The table lists the effective hole mass and band gap of 8 crystals of space group R3m that contain sulfur, as calculated with r2SCAN+rVV10 in VASP 6.6.1.

```
crystal,hole mass (mₑ),band gap (eV)
GeSb2Te3S,0.110,0.358
Ga2CS,0.310,1.105
CdSnS2,0.493,0.733
Mg3CdSeS3,0.624,2.920
ScGeSbS4,0.651,0.566
MoS2,0.733,1.023
HgSnS2,0.778,0.520
W4TeS7,0.788,1.175
```

Across these crystals, the band gap gives no clear indication of the effective hole mass. The band gap ranges from 0.358 eV for GeSb2Te3S to 2.920 eV for Mg3CdSeS3.